I ran r2SCAN+rVV10 calculations in VASP 6.6.1 for 18 crystals of four elements, and the table gives the net spin moments per atom that came out of them. Before these calculations, I relaxed the crystal structures with r2SCAN. Unlike the other columns, the mean atomic mass follows from the formula alone.

```
crystal      structure  mean atomic mass (u)  net moment per atom (μB)
FeNiPdPt          P2/m                   104                      1.16
Mg2ZnCoF8          P-1                    27                      0.25
Sr2HfRuO6         I4/m                    55                      0.20
Sr2CuTeO6         I4/m                    46                      0.10
La2TiNiO6        Fm-3m                    48                      0.20
HfTi2NbO8         Imm2                    41                      0.08
TaV2MoO6            R3                    47                      0.30
Zr2CoNi3Si4       C222                    53                      0.14
Hf2CoNi3Si4       C222                    70                      0.14
MnSbS2Br          C2/m                    64                      1.00
Sr3Ti2RuO9      P4/mmm                    40                      0.14
Zr2HfVO8          Amm2                    45                      0.08
Sr2NiSeO6         I4/m                    41                      0.20
MgMn6Ge5Sn       P-6m2                    64                      1.14
TiV2RuO6            R3                    35                      0.40
FeH4Cl2O2         C2/m                    18                      0.44
Ti2Cu5AgW2        P4mm                    89                      0.06
MnH4Br2O2         C2/m                    28                      0.56
```

The mean atomic mass and the net spin moment per atom do not appear to be related in any clear way here. Of all the crystals here, FeNiPdPt has the largest net spin moment per atom (1.16 μB), while Ti2Cu5AgW2 has the smallest (0.06 μB).